### Point defects in crystals that contain oxygen compared by density of states near the Fermi level and maximum atomic spin moment

For 9 point defects in crystals that contain oxygen the table gives density of states near the Fermi level and maximum atomic spin moment, each value calculated at the WC level with SIESTA 5.4.2. The crystal structures were relaxed beforehand with PBEsol, and these calculations start from those structures.

```
crystal,crystal structure,defect,DOS within 0.4 eV of the Fermi level (states/eV per atom),max. spin moment of an atom (μB)
LiVO2,P4/mmm,"Pd-doped, cell of 32 atoms",0.57,1.424
Sr2Co2O5,P4/mmm,10% N,0.57,2.018
MgFe4GeO8,F-43m,"Fe vacancy, cell of 27 atoms",0.45,3.898
NiAg2O2,R-3m,25% N,0.33,0.347
VO2,P4_2/mnm,"Ta-doped, +1.6% biaxial strain in the (001) plane, cell of 24 atoms",0.44,1.220
CsGaRe2O6,P4/mmm,16.7% N,0.47,0.334
CoPtO2,R-3m,"Ag-doped, cell of 28 atoms",0.44,0.434
Al2NiO4,spinel,"Bi-doped, cell of 28 atoms",0.30,1.475
NbVO4,P2_1/c,"O vacancy (next to 2 Nb and 1 V), cell of 35 atoms",0.44,1.774
```

Of all the crystals here, the maximum atomic spin moment is largest for the Fe vacancy in MgFe4GeO8 (3.898 μB) and smallest for CsGaRe2O6 with 16.7% N (0.334 μB). As far as this table goes, the density of states near the Fermi level and the maximum atomic spin moment have no clear connection.